## Calculated bulk modulus and lattice parameter c for crystals of space group P4/mmm that contain carbon

Calculated values only: bulk modulus and lattice parameter c of 7 crystals of space group P4/mmm that contain carbon, obtained with SIESTA 5.4.2 at the LDA level.

```
crystal  bulk modulus (GPa)  c (Å)
HfNbC2               304.22   4.49
ZrWC2                323.00   4.43
HfTiC2               268.53   4.43
ZrTaC2               303.58   4.51
Zr2CN                266.45   4.59
Zr2PC                188.05   4.94
TaNbC2               350.55   4.41
```

Between Zr2PC (188.05 GPa) and TaNbC2 (350.55 GPa) lies the whole spread of bulk modulus in this table. Crystals with a larger lattice parameter c mostly have a lower bulk modulus, though not in every case. Not every pair fits. HfNbC2 has 4.49 Å for the lattice parameter c and HfTiC2 has 4.43 Å, but the bulk modulus of HfNbC2 (304.22 GPa) is higher than that of HfTiC2 (268.53 GPa).